We run PBE calculations in VASP 6.6.1 on 11 crystals of space group P4/mbm that contain silver and collect their lattice parameter c and formation energy in the table below. Unlike the other columns, the mean atomic mass follows from the formula rather than from the calculations.

```json
[
  {"crystal": "VAg2Ir5B2", "c (Å)": 2.876, "formation energy (eV/atom)": 0.00, "mean atomic mass (u)": 124.9},
  {"crystal": "Lu2AgGe2", "c (Å)": 4.184, "formation energy (eV/atom)": -0.64, "mean atomic mass (u)": 120.6},
  {"crystal": "La7Co2Ag", "c (Å)": 3.841, "formation energy (eV/atom)": -0.13, "mean atomic mass (u)": 119.8},
  {"crystal": "Gd2AgGe2", "c (Å)": 4.314, "formation energy (eV/atom)": -0.71, "mean atomic mass (u)": 113.5},
  {"crystal": "Ho2Co2Ag", "c (Å)": 3.811, "formation energy (eV/atom)": -0.20, "mean atomic mass (u)": 111.1},
  {"crystal": "La2Cu2Ag", "c (Å)": 3.966, "formation energy (eV/atom)": -0.22, "mean atomic mass (u)": 102.6},
  {"crystal": "Lu2MnAg5B2", "c (Å)": 3.778, "formation energy (eV/atom)": 0.20, "mean atomic mass (u)": 96.6},
  {"crystal": "Y2AgGe2", "c (Å)": 4.275, "formation energy (eV/atom)": -0.73, "mean atomic mass (u)": 86.2},
  {"crystal": "Sc2Ag2Sn", "c (Å)": 3.612, "formation energy (eV/atom)": -0.36, "mean atomic mass (u)": 84.9},
  {"crystal": "Cr3Ag4RuB2", "c (Å)": 3.412, "formation energy (eV/atom)": 0.51, "mean atomic mass (u)": 71.0},
  {"crystal": "Mg2CrAg5C2", "c (Å)": 3.636, "formation energy (eV/atom)": 0.77, "mean atomic mass (u)": 66.4}
]
```

The table shows a clear tendency. Crystals whose lattice parameter c is larger mostly have a formation energy that is lower. La7Co2Ag breaks this: its lattice parameter c is 3.841 Å against 3.612 Å for Sc2Ag2Sn, so it has the larger lattice parameter c, yet its formation energy of -0.13 eV/atom is higher than the -0.36 eV/atom of Sc2Ag2Sn.

With 3.612 Å for Sc2Ag2Sn and 3.636 Å for Mg2CrAg5C2, the lattice parameter c barely differs, yet we get -0.36 eV/atom and 0.77 eV/atom for the formation energy. Gd2AgGe2 has the largest lattice parameter c in the table, 4.314 Å, and VAg2Ir5B2 has the smallest, 2.876 Å. If we split the table, the 3 crystals that contain germanium average 4.258 Å in lattice parameter c, while the rest average 3.617 Å.